### Crystals that contain oxygen: band gap, mean nearest-neighbour distance and density

The table lists the band gap, mean nearest-neighbour distance and density of 16 crystals that contain oxygen, calculated with WC in SIESTA 5.4.2. No calculation is involved in the mean atomic mass, which is determined by the formula.

| crystal | structure | band gap (eV) | mean atomic mass (u) | mean nearest-neighbour distance (Å) | density (g/cm³) |
|---|---|---|---|---|---|
| Au2IO3 | R-3m | 0.00 | 94.81 | 2.20 | 9.28 |
| Nb4Sb2O | P-6m2 | 0.00 | 90.16 | 2.40 | 8.08 |
| NaHf2BiO6 | P4/mmm | 1.92 | 68.49 | 2.19 | 8.41 |
| Ta3VO10 | Pm | 1.05 | 53.84 | 1.87 | 6.79 |
| Ca3SnO | Pm-3m | 0.00 | 50.99 | 2.59 | 3.87 |
| LaNbO4 | I4_1/a | 3.97 | 49.30 | 1.98 | 5.90 |
| Zr2HfGeO8 | Cm | 3.35 | 46.80 | 1.99 | 5.80 |
| MgSc4HfIn2O12 | C2 | 2.59 | 40.21 | 2.00 | 4.73 |
| Nb2O5 | Cmmm | 1.34 | 37.97 | 1.94 | 4.55 |
| MgHgSi2O6 | R3 | 2.25 | 37.71 | 1.87 | 6.32 |
| NaNb2CuO6 | R3 | 0.78 | 36.83 | 1.98 | 5.36 |
| HfSi2O6 | C222 | 5.14 | 36.74 | 1.66 | 3.60 |
| ZrTiO4 | Pmc2_1 | 2.85 | 33.85 | 1.90 | 3.12 |
| ScNbO4 | P2/c | 3.38 | 33.64 | 1.95 | 4.83 |
| ZrSiO4 | I4_1/amd | 4.56 | 30.55 | 1.72 | 4.64 |
| LiO2 | Fd-3m | 0.00 | 12.98 | 1.97 | 1.33 |

Where the mean nearest-neighbour distance is larger, the mean atomic mass is usually higher as well. The tendency does not hold for NaNb2CuO6 and Ta3VO10. The mean nearest-neighbour distance of NaNb2CuO6 is larger, 1.98 Å against 1.87 Å, but its mean atomic mass, 36.83 u, is lower than that of Ta3VO10, 53.84 u. One more deviation occurs between LiO2 and MgHgSi2O6. Despite the larger mean nearest-neighbour distance of LiO2 (1.97 Å, compared with 1.87 Å for MgHgSi2O6), its mean atomic mass is lower: 12.98 u against 37.71 u. The mean nearest-neighbour distance of Zr2HfGeO8 (1.99 Å) is close to that of LiO2 (1.97 Å), whereas the mean atomic mass differs markedly, at 46.80 u and 12.98 u.